**Density of states near the Fermi level and net spin moment per atom of crystals that contain oxygen**

The following density of states near the Fermi level and net spin moment per atom values were obtained from VASP calculations with LDA. The set comprised 10 crystals that contain oxygen. These calculations did not establish whether every crystal listed could be made. Some of them existed only on paper.

```
crystal,structure,DOS within 0.2 eV of the Fermi level (states/eV per atom),net moment per atom (μB)
BiFeO3,R3c,0.71,0.498
La2ScFeO6,P4/mmm,0.37,0.223
Mn2CO,R-3m,0.52,1.267
CdCoO2,P4/nmm,0.99,0.751
BaMgVO4,I4mm,0.48,0.079
Fe2SnPbO6,P4/mmm,0.53,0.459
TiGaO3,R3c,0.56,0.199
Sr2ScRuO6,Fm-3m,0.51,0.139
FeHO2,Pmn2_1,0.50,0.250
Sr2CuWO6,I4/m,0.16,0.072
```

A larger net spin moment per atom mostly went together with a higher density of states near the Fermi level. The trend did not hold for La2ScFeO6 compared with Sr2ScRuO6. Although La2ScFeO6 had the larger net spin moment per atom (0.223 μB versus 0.139 μB), its density of states near the Fermi level (0.37 states/eV per atom) was lower than that of Sr2ScRuO6 (0.51 states/eV per atom).